# A survey of crystals of four elements: computed transverse speed of sound, formation energy and longitudinal speed of sound

For 11 crystals of four elements, the transverse speed of sound, formation energy and longitudinal speed of sound listed in the table are results of calculations carried out with UPET 0.3.1 at the PET-OMat-S level.

```json
[
  {"crystal": "ScAlGa2N4", "structure": "P-42m", "transverse speed of sound (km/s)": 4.1, "formation energy (eV/atom)": -0.963, "longitudinal speed of sound (km/s)": 7.58},
  {"crystal": "Hf2TiCrN4", "structure": "P-3m1", "transverse speed of sound (km/s)": 3.6, "formation energy (eV/atom)": -1.210, "longitudinal speed of sound (km/s)": 6.38},
  {"crystal": "HfFePdSi2", "structure": "I-4m2", "transverse speed of sound (km/s)": 2.9, "formation energy (eV/atom)": -0.609, "longitudinal speed of sound (km/s)": 5.56},
  {"crystal": "ZrTaInC", "structure": "P-6m2", "transverse speed of sound (km/s)": 2.9, "formation energy (eV/atom)": -0.589, "longitudinal speed of sound (km/s)": 5.02},
  {"crystal": "ZrHf2WN4", "structure": "Cmmm", "transverse speed of sound (km/s)": 2.9, "formation energy (eV/atom)": -1.342, "longitudinal speed of sound (km/s)": 5.77},
  {"crystal": "Ga4In2As3P3", "structure": "P1", "transverse speed of sound (km/s)": 2.8, "formation energy (eV/atom)": -0.309, "longitudinal speed of sound (km/s)": 4.79},
  {"crystal": "Nb2Mo2Se3S3", "structure": "Pm", "transverse speed of sound (km/s)": 2.6, "formation energy (eV/atom)": -0.763, "longitudinal speed of sound (km/s)": 4.57},
  {"crystal": "CoCu2RhIr2", "structure": "Pmm2", "transverse speed of sound (km/s)": 2.5, "formation energy (eV/atom)": 0.110, "longitudinal speed of sound (km/s)": 4.74},
  {"crystal": "Ti4Cr2CN", "structure": "P-3m1", "transverse speed of sound (km/s)": 2.1, "formation energy (eV/atom)": -0.516, "longitudinal speed of sound (km/s)": 6.34},
  {"crystal": "Y2MgNiAg", "structure": "Cmmm", "transverse speed of sound (km/s)": 2.0, "formation energy (eV/atom)": -0.371, "longitudinal speed of sound (km/s)": 4.04},
  {"crystal": "Hg4Te2SeS", "structure": "C2/m", "transverse speed of sound (km/s)": 1.3, "formation energy (eV/atom)": 0.018, "longitudinal speed of sound (km/s)": 2.66}
]
```

Taken together, the entries show the formation energy falling as the transverse speed of sound grows in most cases, so that a higher transverse speed of sound mostly goes with a lower formation energy. One departure from the trend concerns ScAlGa2N4 and ZrHf2WN4. Although the transverse speed of sound of ScAlGa2N4 is higher, at 4.1 km/s compared with 2.9 km/s, its formation energy is higher, −0.963 eV/atom against −1.342 eV/atom. ZrHf2WN4 has the lowest formation energy in the table, −1.342 eV/atom, whereas that of CoCu2RhIr2, 0.110 eV/atom, is the highest.